# Table of density of states near the Fermi level, maximum shift of a host atom, defect formation energy and outward shift of the neighbours for point defects in crystals that contain nitrogen

The following table holds the density of states near the Fermi level, maximum shift of a host atom, defect formation energy and outward shift of the neighbours of 10 point defects in crystals that contain nitrogen. The values come from calculations in Quantum ESPRESSO 7.5 with PBEsol.

```
crystal   crystal structure                                              defect  DOS within 0.4 eV of the Fermi level (states/eV per atom)  max. shift of a host atom (Å)  defect formation energy (eV)  mean outward shift of neighbours (Å)
Sc3AlN                Pm-3m                  Al-on-N antisite, cell of 40 atoms                                                       0.47                           0.18                         9.534                                 0.177
HfMoN2                P-6m2                        Mo vacancy, cell of 35 atoms                                                       0.46                           0.14                        -0.454                                 0.115
ZrHf2CN2               P3m1  Hf vacancy (next to 3 C and 3 N), cell of 23 atoms                                                       0.17                           0.12                         5.284                                 0.097
Ti3AlN4               P-43m                 Ti-on-Al antisite, cell of 32 atoms                                                       0.47                           0.09                        -1.584                                 0.090
ZrTi2N3              I4/mmm                        Ti vacancy, cell of 29 atoms                                                       0.30                           0.15                         3.129                                 0.090
HfMoCN                 P3m1                 Hf-on-Mo antisite, cell of 36 atoms                                                       0.41                           0.09                        -0.177                                 0.076
TiMo7N8                P3m1           N vacancy (site 2 of 4), cell of 31 atoms                                                       0.44                           0.07                         2.237                                 0.041
WMoN2              P6_3/mmc                  Mo-on-W antisite, cell of 32 atoms                                                       0.40                           0.01                        -0.596                                 0.006
Ga2PN                  P3m1                         N vacancy, cell of 35 atoms                                                       0.15                           0.83                         1.688                                -0.087
GaInAsN                P3m1                        As vacancy, cell of 35 atoms                                                       0.11                           0.37                         1.763                                -0.176
```

Crystals with a larger outward shift of the neighbours tend to have a higher density of states near the Fermi level. Compared with the N vacancy in TiMo7N8, the Hf vacancy in ZrHf2CN2 has a larger outward shift of the neighbours (0.097 Å against 0.041 Å) but a density of states near the Fermi level that is lower (0.17 states/eV per atom against 0.44 states/eV per atom). This pair runs against the tendency. The outward shift of the neighbours is largest for the Al-on-N antisite in Sc3AlN, at 0.177 Å, and smallest for the As vacancy in GaInAsN, at -0.176 Å.